Calculated formation energy, maximum atomic spin moment and volume per atom for crystals that contain cobalt

I calculated the formation energy, maximum atomic spin moment and volume per atom for 14 crystals that contain cobalt with PBE+U, using VASP 6.6.1, and put the results in the table below.

```json
[
  {"crystal": "Hf2CoAgF11 (C2/m)", "formation energy (eV/atom)": -3.43, "max. spin moment of an atom (μB)": 2.82, "volume per atom (Å³)": 15.07},
  {"crystal": "Sr2Al3CoO8 (P2_1)", "formation energy (eV/atom)": -3.04, "max. spin moment of an atom (μB)": 3.04, "volume per atom (Å³)": 14.48},
  {"crystal": "K2Ta4Co2O13 (C2/m)", "formation energy (eV/atom)": -2.84, "max. spin moment of an atom (μB)": 2.73, "volume per atom (Å³)": 14.33},
  {"crystal": "Ca2CoGe2O7 (P-42_1m)", "formation energy (eV/atom)": -2.48, "max. spin moment of an atom (μB)": 2.69, "volume per atom (Å³)": 14.14},
  {"crystal": "Sr3Co2MoO9 (P6_3/mmc)", "formation energy (eV/atom)": -2.38, "max. spin moment of an atom (μB)": 0.00, "volume per atom (Å³)": 11.96},
  {"crystal": "Li2Co2Ge2O7 (Ama2)", "formation energy (eV/atom)": -1.93, "max. spin moment of an atom (μB)": 2.68, "volume per atom (Å³)": 13.80},
  {"crystal": "Li2Co3WO8 (Cc)", "formation energy (eV/atom)": -1.80, "max. spin moment of an atom (μB)": 3.01, "volume per atom (Å³)": 10.58},
  {"crystal": "InFeCo3O6 (Cm)", "formation energy (eV/atom)": -1.55, "max. spin moment of an atom (μB)": 4.20, "volume per atom (Å³)": 12.28},
  {"crystal": "Mn4Co3AgO12 (R-3)", "formation energy (eV/atom)": -1.49, "max. spin moment of an atom (μB)": 3.71, "volume per atom (Å³)": 10.07},
  {"crystal": "Co2Sn3O8 (R-3m)", "formation energy (eV/atom)": -1.44, "max. spin moment of an atom (μB)": 2.67, "volume per atom (Å³)": 13.29},
  {"crystal": "NaCo2BiO4 (P4/nmm)", "formation energy (eV/atom)": -1.42, "max. spin moment of an atom (μB)": 2.62, "volume per atom (Å³)": 14.97},
  {"crystal": "Cs2Rb4Co2O5 (P4_2/mnm)", "formation energy (eV/atom)": -1.38, "max. spin moment of an atom (μB)": 2.52, "volume per atom (Å³)": 23.74},
  {"crystal": "Co3Cu2MoO8 (R-3m)", "formation energy (eV/atom)": -1.34, "max. spin moment of an atom (μB)": 2.56, "volume per atom (Å³)": 11.07},
  {"crystal": "Co6SnO8 (I4/mmm)", "formation energy (eV/atom)": -1.28, "max. spin moment of an atom (μB)": 2.64, "volume per atom (Å³)": 13.80}
]
```

Of all the crystals listed, Cs2Rb4Co2O5 has the largest volume per atom and Mn4Co3AgO12 the smallest volume per atom: 23.74 Å³ and 10.07 Å³, respectively. As far as this table goes, the volume per atom doesn't follow the formation energy in any consistent way.